This table gives calculated Debye temperature, longitudinal speed of sound and lattice parameter a of 8 crystals with the rutile structure. The calculations were done with PET-OMat-S in UPET.

<table>
<tr><th>crystal</th><th>elastic Debye temperature (K)</th><th>longitudinal speed of sound (km/s)</th><th>a (Å)</th></tr>
<tr><td>FePb2</td><td>201.35</td><td>3.32</td><td>6.604</td></tr>
<tr><td>MnF2</td><td>389.64</td><td>5.68</td><td>4.976</td></tr>
<tr><td>CoF2</td><td>416.57</td><td>5.72</td><td>4.774</td></tr>
<tr><td>NiF2</td><td>462.16</td><td>6.05</td><td>4.709</td></tr>
<tr><td>NbO2</td><td>591.19</td><td>7.96</td><td>4.997</td></tr>
<tr><td>MgH2</td><td>737.11</td><td>8.14</td><td>4.507</td></tr>
<tr><td>TiO2</td><td>778.18</td><td>9.30</td><td>4.652</td></tr>
<tr><td>SiO2</td><td>1129.81</td><td>11.29</td><td>4.237</td></tr>
</table>

At 6.604 Å, the lattice parameter a of FePb2 is the largest in the table. At 4.237 Å, that of SiO2 is the smallest. Crystals with higher Debye temperatures mostly have smaller lattice parameters a. Compare NbO2 and CoF2. With 591.19 K, the Debye temperature of NbO2 is higher than the 416.57 K of CoF2, yet its lattice parameter a, 4.997 Å, is larger than 4.774 Å.